**Gap between filled and empty levels and maximum atomic spin moment computed for a set of point defects in crystals that contain carbon**

We ran HSE06@PBE calculations in GPAW on 10 point defects in crystals that contain carbon and collected their gap between filled and empty levels and maximum atomic spin moment in the table below. The atomic positions and cell shapes used here were obtained earlier with PBE.

| crystal | crystal structure | defect | gap between filled and empty levels (eV) | max. spin moment of an atom (μB) |
|---|---|---|---|---|
| NaLiC2 | Imm2 | Be-doped, cell of 32 atoms | 0.61 | 0.07 |
| MgC2 | I4/mmm | B-doped, cell of 24 atoms | 1.25 | 0.13 |
| LiC | Immm | B-doped, −1.5% biaxial strain in the (100) plane, cell of 32 atoms | 1.81 | 0.14 |
| MgCdC2O6 | R-3 | Al-doped, cell of 40 atoms | 0.79 | 0.14 |
| GeC | wurtzite | H interstitial, cell of 49 atoms | 0.77 | 0.16 |
| ZrSiC2 | P3m1 | La-doped, cell of 32 atoms | 0.62 | 0.18 |
| Si5SnC6 | P3m1 | C interstitial, cell of 37 atoms | 1.15 | 0.24 |
| MgCO3 | R-3c | Li interstitial, cell of 41 atoms | 2.95 | 0.24 |
| Si2CO6 | C2 | H interstitial, cell of 37 atoms | 3.66 | 0.27 |
| SiCO4 | C222_1 | 6.25% N | 3.04 | 0.29 |

Where the maximum atomic spin moment is larger, the gap between filled and empty levels is usually larger too. An exception to watch for is La-doped ZrSiC2. Its maximum atomic spin moment of 0.18 μB is above the 0.13 μB of B-doped MgC2, and still its gap between filled and empty levels (0.62 eV) is smaller than that of B-doped MgC2 (1.25 eV). Of all the entries, the H interstitial in Si2CO6 has the largest gap between filled and empty levels, at 3.66 eV, and Be-doped NaLiC2 has the smallest, at 0.61 eV.